**Densities of states near the Fermi level for a set of crystals that contain silicon**

The densities of states near the Fermi level shown below were computed for 20 crystals that contain silicon using WC in Quantum ESPRESSO. The geometries were taken from an earlier relaxation with PBEsol. Unlike the other columns, the mean atomic mass is fixed by the formula and needs no calculation.

| crystal | structure | DOS within 0.2 eV of the Fermi level (states/eV per atom) | mean atomic mass (u) |
|---|---|---|---|
| PtSi | P2_13 | 0.22 | 111.58 |
| CoPt3Si3Ge | Pm | 0.28 | 100.13 |
| Ta3Co3SiGe2 | P-6 | 0.75 | 99.22 |
| Ni3Pt3Si2Ge | Pm | 0.24 | 98.90 |
| HfCoIrSi2 | Cmme | 0.47 | 97.16 |
| NiPtSi | I-4m2 | 0.50 | 93.95 |
| Ba2SiGe | Amm2 | 0.34 | 93.84 |
| NiIr3Si4 | Pm | 0.25 | 93.46 |
| ZrHfSi2Ge2 | C2 | 0.31 | 78.52 |
| Pd4Si3Ge | Pm | 0.24 | 72.82 |
| HfCoNiSi2 | I-4m2 | 0.75 | 70.46 |
| CoRu3Si2Ge2 | Pm | 0.67 | 70.45 |
| Ni3Pd3Si2Ge | Pm | 0.25 | 69.35 |
| HfCoNi2Si4 | Pm | 0.45 | 58.39 |
| CoRuSi2 | P4/mmm | 0.45 | 54.04 |
| TiPdSi2 | Pmn2_1 | 0.42 | 52.61 |
| SiGe | NiAs type | 0.37 | 50.36 |
| NiAgSi4 | P4/mmm | 0.37 | 46.48 |
| Ni3Si2 | P-6m2 | 0.42 | 46.45 |
| NiRuSi4 | R-3m | 0.35 | 45.35 |

The mean atomic mass does not follow the density of states near the Fermi level in any recognizable way across these crystals. The 7 crystals that contain cobalt have a mean density of states near the Fermi level of 0.55 states/eV per atom, compared with 0.33 states/eV per atom for the rest.